### Calculated change in volume per atom and maximum gap near the Fermi level of point defects in crystals that contain selenium

The table below lists the change in volume per atom and maximum gap near the Fermi level of 16 point defects in crystals that contain selenium. All values were calculated with rev-vdW-DF2 in VASP 6.6.1.

\begin{tabular}{lrrrr}
\hline
crystal & crystal structure & defect & change in volume (\%) & max. gap near the Fermi level (eV) \\
\hline
SiSe2 & Ibam & 12.5\% Al, +1\% biaxial strain in the (100) plane & -1.91 & 1.46 \\
PbSe & Cmcm & Te-doped, cell of 24 atoms & 1.53 & 0.73 \\
MoSe2 & P6\_3/mmc & Re-doped, cell of 24 atoms & -1.08 & 0.69 \\
W4TeSe3S4 & Pm & 12.5\% Cr & -0.99 & 0.61 \\
W2Te3Se & P3m1 & Bi-doped, cell of 24 atoms & 0.11 & 0.49 \\
WSeS & P-6m2 & Bi-doped, cell of 24 atoms & 5.22 & 0.49 \\
Sb4Se3S3 & Pm & 16.7\% As & -0.62 & 0.47 \\
WMoSeS3 & Cm & Re-doped, cell of 24 atoms & -0.19 & 0.46 \\
Hf3SeS5 & P3m1 & Zr-doped, cell of 36 atoms & 0.10 & 0.44 \\
W4Te2SeS5 & Cm & 12.5\% Ta & 0.35 & 0.41 \\
WMo2Se2S4 & P3m1 & As-doped, cell of 36 atoms & -0.93 & 0.38 \\
Mo2TeSeS2 & P3m1 & Bi-doped, cell of 24 atoms & 1.19 & 0.37 \\
SnSeS & P6\_3mc & 12.5\% Cl & -0.13 & 0.37 \\
GeSnSe2 & Pmn2\_1 & I-doped, cell of 32 atoms & 0.78 & 0.36 \\
Hf2Se3S & P3m1 & Zr-doped, cell of 24 atoms & 0.12 & 0.30 \\
Sb2Se3 & Pnma & 6.25\% Si & -0.76 & 0.25 \\
\hline
\end{tabular}

At the upper end of the change in volume per atom values is Bi-doped WSeS, with 5.22 %. At the lower end is SiSe2 with 12.5% Al, with −1.91 %. There is no clear connection between the maximum gap near the Fermi level and the change in volume per atom of these crystals.